This step of the workflow collects the bulk modulus, mean nearest-neighbour distance, lattice parameter b and minimum optical phonon frequency of 11 crystals of space group P2/m that contain sulfur, each calculated with rVV10 using the unnamed plane-wave code.

| crystal | bulk modulus (GPa) | mean nearest-neighbour distance (Å) | b (Å) | min. optical phonon at Γ (cm⁻¹) |
|---|---|---|---|---|
| PtSnS4 | 45 | 2.47 | 3.690 | 97.48 |
| Sb4Te4SeS | 36 | 3.02 | 4.269 | 40.60 |
| Hf3TaSe6S2 | 38 | 2.62 | 3.686 | 46.52 |
| HfPdS4 | 41 | 2.48 | 3.647 | -41.88 |
| TiPdS4 | 43 | 2.45 | 3.525 | -142.21 |
| ZrSnS4 | 37 | 2.59 | 3.707 | 32.01 |
| As4Te4SeS | 38 | 2.84 | 4.023 | -32.12 |
| Bi4Te4SeS | 34 | 3.09 | 4.365 | 35.18 |
| MoSnS4 | 42 | 2.47 | 3.518 | -82.83 |
| GeSeS | 38 | 2.52 | 3.588 | 75.04 |
| HfPtS4 | 41 | 2.48 | 3.652 | -69.35 |

Looking at the mean nearest-neighbour distance column, Bi4Te4SeS comes out on top with 3.09 Å and TiPdS4 at the bottom with 2.45 Å. As a general tendency, the mean nearest-neighbour distance and the bulk modulus move in opposite directions: crystals whose mean nearest-neighbour distance is larger usually have a lower bulk modulus.

ZrSnS4 and As4Te4SeS are one counterexample. The mean nearest-neighbour distance of As4Te4SeS (2.84 Å) is larger than that of ZrSnS4 (2.59 Å), but the bulk modulus of As4Te4SeS (38 GPa) is higher than that of ZrSnS4 (37 GPa). The mean nearest-neighbour distance increases at each step of the series As4Te4SeS 2.84 Å, Sb4Te4SeS 3.02 Å, Bi4Te4SeS 3.09 Å. In this series, one element moves down a group while the rest stay the same.

In the phonon table, a negative frequency stands for an imaginary one. An imaginary frequency means that the structure is not stable in this form. Not every crystal considered here is necessarily one that can be made, and calculations like these do not settle the question. Some exist only on paper.